## A table of mean nearest-neighbour distance and density of states near the Fermi level for sheets that contain tellurium

In this section we turn to 11 sheets that contain tellurium, whose mean nearest-neighbour distance and density of states near the Fermi level were calculated with rev-vdW-DF2 using VASP and are set out in the table below.

\begin{tabular}{lrrr}
\hline
crystal & form & mean nearest-neighbour distance (Å) & DOS within 0.2 eV of the Fermi level (states/eV per atom) \\
\hline
CrTe2 & 4 layers & 2.684 & 0.555 \\
Ti2PTe2 & 3 layers & 2.596 & 0.474 \\
CaSnTeSe2 & single layer & 2.842 & 0.866 \\
In2Te3 & 2 layers & 2.954 & 0.392 \\
NbTeSe & 2 layers & 2.673 & 1.035 \\
MnFeTe2 & 4 layers & 2.573 & 0.529 \\
Pt3Te2Se4 & 2 layers & 2.593 & 0.305 \\
CdSnTeSe & 2 layers & 2.783 & 0.155 \\
GaGeBiTe4 & single layer & 2.926 & 0.219 \\
NbWTe4 & 2 layers & 2.745 & 0.592 \\
Cd2TeSe & single layer & 2.826 & 0.206 \\
\hline
\end{tabular}

If one sets the mean nearest-neighbour distance against the density of states near the Fermi level, no consistent pattern emerges for these crystals. Of the crystals listed, In2Te3 has the largest mean nearest-neighbour distance, 2.954 Å, and MnFeTe2 the smallest, at 2.573 Å.